In this example, 7 crystals of two elements are compared. Their density and volume per atom were calculated with r2SCAN+rVV10, using VASP. The mean atomic mass in the table is not a result of the calculations. It follows directly from the formula.

| crystal | structure | density (g/cm³) | volume per atom (Å³) | mean atomic mass (u) |
|---|---|---|---|---|
| TaN | rock salt | 15.2 | 10.6 | 97.48 |
| SnO | zinc blende | 5.7 | 19.6 | 67.35 |
| BaTe | rock salt | 5.0 | 43.8 | 132.47 |
| MgSe | rock salt | 4.2 | 20.2 | 51.64 |
| MgO | rock salt | 3.7 | 9.2 | 20.15 |
| BP | NiAs type | 3.4 | 10.3 | 20.89 |
| MgS | rock salt | 2.7 | 17.4 | 28.18 |

Of all crystals in the table, TaN has the highest density, 15.2 g/cm³, while MgS has the lowest density, 2.7 g/cm³. As a rule, crystals with a higher mean atomic mass are seen to have a higher density as well, although there are exceptions.

An exception to this tendency is formed by MgS and MgO. The mean atomic mass of MgS is higher (28.18 u against 20.15 u), yet its density (2.7 g/cm³) is lower than that of MgO (3.7 g/cm³). In MgS the atoms are heavier than in MgO, yet the density is lower. This is because the volume per atom of MgS, 17.4 Å³, is greater than that of MgO, 9.2 Å³. If only the 3 crystals that contain magnesium are considered, a mean density of 3.5 g/cm³ is obtained, compared with 7.3 g/cm³ for the remaining crystals. The series MgO 3.7 g/cm³, MgS 2.7 g/cm³, MgSe 4.2 g/cm³ shows that moving one element down its group of the periodic table does not always shift the density the same way.